The table below lists 8 crystals of space group I-42d that contain sulfur. For each crystal it gives the band gap and lattice parameter a. All values were calculated with r2SCAN in GPAW.

| crystal | band gap (eV) | a (Å) |
|---|---|---|
| ScCuS2 | 1.301 | 5.43 |
| Cu2TeS | 0.000 | 5.50 |
| SiS2 | 3.526 | 5.54 |
| GeS2 | 2.947 | 5.67 |
| GaAuS2 | 0.330 | 5.68 |
| AlAgS2 | 2.468 | 5.74 |
| SnS2 | 2.353 | 5.87 |
| Hg2TeS | 0.000 | 6.26 |

The band gap and the lattice parameter a do not follow each other in any clear way. Knowing one does not tell you the other in this table. Let us start with the lattice parameter a. Hg2TeS has the largest lattice parameter a in the table, at 6.26 Å. ScCuS2 has the smallest, at 5.43 Å.